**Films with (001) faces that contain iodine: band gap, mean nearest-neighbour distance and work function**

Listed here are 6 films with (001) faces that contain iodine with their band gap, mean nearest-neighbour distance and work function. All values were calculated with PBE in VASP 6.6.1.

```
crystal            crystal structure                    film  band gap (eV)  mean nearest-neighbour distance (Å)  work function (eV)
Sr3La3S2I10(001)                   –   9 Å, S at the surface           0.00                               3.1059                 3.3
Hg2As3I(001)                    C2/c                  12.5 Å           0.00                               2.6010                 4.4
Sr3La3Se2I10(001)                  –  9 Å, Se at the surface           0.00                               3.1539                 3.5
Sr3La3P2I10(001)                   –   9 Å, P at the surface           0.00                               3.0774                 4.3
Zn2As3I(001)                    C2/c                   7.7 Å           0.00                               2.4990                 4.7
SrLaI4(001)                     C2/c                   9.3 Å           0.00                               3.2669                 2.5
```

- Among these crystals, the largest mean nearest-neighbour distance belongs to SrLaI4(001), at 3.2669 Å, and the smallest to Zn2As3I(001), at 2.4990 Å.
- There is a tendency for the mean nearest-neighbour distance to be smaller where the work function is larger.
- One case against the tendency: Sr3La3Se2I10(001), with a larger work function than Sr3La3S2I10(001) (3.5 eV against 3.3 eV), has a mean nearest-neighbour distance of 3.1539 Å, which is larger than the 3.1059 Å of Sr3La3S2I10(001).